The table lists the longitudinal speed of sound and maximum zone-centre phonon frequency without LO shift of 14 crystals of space group I-4, calculated with PET-OMat-S in UPET.

```
crystal      longitudinal speed of sound (km/s)  max. phonon at Γ, no LO shift (cm⁻¹)
VBi2AsO8                                    5.1                                   774
LiMnAsO4                                    4.7                                   761
Al4SeC2S                                    7.9                                   738
BeCdSi2P4                                   6.8                                   517
Si9Sn                                       7.3                                   492
Be4HgTe5                                    4.0                                   461
Zn2SiSnP4                                   5.9                                   443
LiIn2AgS4                                   4.0                                   336
ZnCuAgSiTe4                                 3.6                                   327
MgZnCd2Se4                                  3.9                                   275
Mg4HgTe5                                    3.2                                   253
MgCu2SnTe4                                  3.5                                   245
ZrGe5Pb4                                    2.7                                   219
GaCu2BiSe4                                  3.4                                   210
```

In most cases, a crystal whose longitudinal speed of sound is higher also has a higher maximum zone-centre phonon frequency without LO shift. An exception: Si9Sn, with a higher longitudinal speed of sound than VBi2AsO8 (7.3 km/s against 5.1 km/s), has a maximum zone-centre phonon frequency without LO shift of 492 cm⁻¹, which is lower than the 774 cm⁻¹ of VBi2AsO8. The same deviation also occurs for BeCdSi2P4 and LiMnAsO4. With 6.8 km/s, BeCdSi2P4 has the higher longitudinal speed of sound of the two (LiMnAsO4: 4.7 km/s), yet its maximum zone-centre phonon frequency without LO shift of 517 cm⁻¹ is lower than the 761 cm⁻¹ of LiMnAsO4. The 4 crystals that contain silicon have a mean longitudinal speed of sound of 5.9 km/s. The others have a mean of 4.2 km/s.